Table of effective hole mass, minimum direct gap and mean nearest-neighbour distance for crystals that contain silicon

This table holds calculated values, not measured ones: the effective hole mass, minimum direct gap and mean nearest-neighbour distance of 13 crystals that contain silicon, obtained with TPSS in VASP 6.6.1.

| crystal | structure | hole mass (mₑ) | minimum direct gap (eV) | mean nearest-neighbour distance (Å) |
|---|---|---|---|---|
| ZrSiC2 | P3m1 | 0.38 | 0.87 | 1.957 |
| TiSiC2 | P3m1 | 0.34 | 0.99 | 1.920 |
| Si4GePbN8 | R3m | 0.96 | 1.10 | 1.888 |
| HfSiC2 | P3m1 | 0.90 | 1.32 | 1.950 |
| CaSiAs2 | I-42d | 0.27 | 1.39 | 2.507 |
| SiSn3C4 | P-43m | 0.55 | 1.63 | 2.027 |
| MgSiAs2 | Pna2_1 | 0.31 | 1.71 | 2.425 |
| SnSiO4 | P2_1/c | 1.43 | 2.15 | 1.825 |
| Hf3Si3N8 | R3 | 1.58 | 2.83 | 1.807 |
| SiC | R3m | 0.61 | 3.20 | 1.888 |
| Si3GeO8 | Cmmm | 1.25 | 3.78 | 1.788 |
| LuYSi2O7 | C2 | 2.44 | 5.06 | 1.741 |
| MgSiO3 | R3c | 1.79 | 5.62 | 1.816 |

The largest effective hole mass in the table belongs to LuYSi2O7, at 2.44 mₑ, and the smallest to CaSiAs2, at 0.27 mₑ. Crystals with a larger mean nearest-neighbour distance mostly have a smaller effective hole mass. The tendency does not hold for SiSn3C4 and TiSiC2. The mean nearest-neighbour distance of SiSn3C4 is 2.027 Å and that of TiSiC2 is 1.920 Å, but the effective hole mass of SiSn3C4, 0.55 mₑ, is larger than the 0.34 mₑ of TiSiC2. The series TiSiC2 0.34 mₑ, ZrSiC2 0.38 mₑ, HfSiC2 0.90 mₑ differs in a single element, taken from successive rows of one group, and the effective hole mass grows from each member to the next.